The table lists the defect formation energy and maximum gap near the Fermi level of 12 point defects in crystals that contain aluminium, calculated with PBEsol in VASP 6.6.1.

```
crystal        crystal structure                                                                                       defect  defect formation energy (eV)  max. gap near the Fermi level (eV)
YAlO3                        R32                                                             H interstitial, cell of 41 atoms                         1.996                                3.60
Li3Al2GaO6                  C2/m                                    O vacancy (next to 1 Al, 2 Ga and 3 Li), cell of 35 atoms                         5.502                                3.22
MgAlInO4                    Imma                                                                 In vacancy, cell of 27 atoms                         8.082                                2.69
AlHSe2                      Pnma                                                   Se vacancy (3-fold site), cell of 31 atoms                         1.200                                2.15
ScZnAlO4                     R3m  O vacancy (next to 1 Al and 3 Sc), −3% biaxial strain in the (0001) plane, cell of 27 atoms                         6.770                                1.87
Al2GaInN4                     Cm                                            Ga-on-In antisite (site 1 of 2), cell of 32 atoms                        -1.437                                1.86
AlGa2InP4                  I-42m                                                          Ga-on-In antisite, cell of 32 atoms                        -0.371                                1.44
ScAl2N3                       Cm                                                    N vacancy (site 1 of 6), cell of 35 atoms                         4.317                                1.23
AlGa5As3P3                    Cm                                             As-on-P antisite (site 1 of 3), cell of 36 atoms                         0.183                                1.04
AlAs                      Cmc2_1                        As vacancy, −1% biaxial strain in the (10-10) plane, cell of 31 atoms                         2.952                                0.54
InAlSb2                      R3m                                                                 In vacancy, cell of 27 atoms                         2.057                                0.28
Al3Tl3SbAs2P3               P31m                                                                 As vacancy, cell of 35 atoms                         2.776                                0.27
```

The defect formation energy ranges from -1.437 eV for the Ga-on-In antisite in Al2GaInN4 to 8.082 eV for the In vacancy in MgAlInO4. No clear tendency links the maximum gap near the Fermi level of these crystals to their defect formation energy. A mean defect formation energy of 5.588 eV holds for the 4 crystals that contain oxygen, and a mean of 1.460 eV for all others.